The lattice parameter a and density of 9 crystals of space group Pm that contain carbon were computed with the unnamed plane-wave code, using PBE, and are shown in the following table.

| crystal | a (Å) | density (g/cm³) |
|---|---|---|
| Si7C | 6.058 | 2.5 |
| Si7SnC8 | 5.472 | 3.8 |
| Si3GeSnC3 | 5.343 | 4.4 |
| HfSi5C6 | 5.493 | 4.8 |
| Si3Ge2SnC2 | 5.318 | 4.8 |
| Si3Ge2PbC2 | 5.352 | 5.6 |
| HfSi3Ge2C2 | 5.167 | 5.9 |
| TaNbC | 4.974 | 11.2 |
| Ta2NbCN2 | 5.223 | 11.6 |

The lattice parameter a ranges from 4.974 Å for TaNbC to 6.058 Å for Si7C. Crystals with a larger lattice parameter a mostly have a lower density. Compare HfSi5C6 with Si3GeSnC3. The lattice parameter a of HfSi5C6 is larger (5.493 Å against 5.343 Å), while its density is higher (4.8 g/cm³ against 4.4 g/cm³), contrary to the tendency.